## Table: volume per atom, minimum optical phonon frequency and minimum direct gap of crystals of two elements

I've put the volume per atom, minimum optical phonon frequency and minimum direct gap of 8 crystals of two elements into the table below. The figures come from r2SCAN calculations run in the unnamed plane-wave code.

```
crystal  structure  volume per atom (Å³)  min. optical phonon at Γ (cm⁻¹)  minimum direct gap (eV)
SiO2        P2_1/c                12.833                            27.55                     6.46
ZnS      NiAs type                16.404                            45.92                     2.38
Al2Os       I4/mmm                13.801                           256.60                     1.46
HfC         P6_3mc                15.637                            71.95                     1.16
SiSn        P6_3mc                27.205                            37.54                     0.64
Mg3Bi2       P-3m1                27.912                            57.02                     0.42
SiGe3        P-6m2                22.050                            55.20                     0.40
SiGe7         P3m1                22.403                            53.91                     0.37
```

Of all the crystals here, Mg3Bi2 has the largest volume per atom (27.912 Å³) and SiO2 the smallest (12.833 Å³). There is a general tendency for the volume per atom to be smaller where the minimum direct gap is larger. SiSn has a larger minimum direct gap than SiGe3 (0.64 eV against 0.40 eV), but its volume per atom, 27.205 Å³, is larger than that of SiGe3, 22.050 Å³.